Using SevenNet-0 in SevenNet 0.13.0, the mean nearest-neighbour distance and density were calculated for 10 crystals that contain beryllium, and these values make up the table below. The mean atomic mass is included for comparison, and it is obtained from the chemical formula rather than from the calculations.

```
crystal	mean atomic mass (u)	mean nearest-neighbour distance (Å)	density (g/cm³)
BeS (P4_2/mnm)	20.5	2.0795	2.3
VBe12 (I4/mmm)	12.2	2.1435	2.4
Be4S3O (P-43m)	18.5	1.8841	2.5
Be2TeSe (P-4m2)	56.1	2.3194	4.6
CaBe2Ge2 (P4/nmm)	40.7	2.5182	4.2
BeAgPt2 (Heusler)	126.8	2.6793	14.2
ZnBe3O4 (Amm2)	19.6	1.6682	3.8
BeF2 (fluorite)	15.7	1.9826	3.3
ZnBeO2 (P3m1)	26.6	1.7601	4.6
BePd (CsCl type)	57.7	2.4524	8.4
```

- Crystals with a higher density tend to have a higher mean atomic mass as well, although this is a general tendency and not a strict rule.
- When BeF2 and BeS are compared, the tendency is reversed: BeF2 has the higher density, 3.3 g/cm³ against 2.3 g/cm³, yet its mean atomic mass is lower, 15.7 u against 20.5 u.
- It may seem surprising that BeS is less dense than BeF2 even though its atoms are heavier. The explanation is that each atom of BeS occupies 14.80 Å³, against 8.00 Å³ for BeF2, and since density is mean atomic mass over volume per atom, the extra space more than makes up for the heavier atoms.
- At 14.2 g/cm³, the density of BeAgPt2 is the highest in the table, whereas BeS has the lowest density, with 2.3 g/cm³.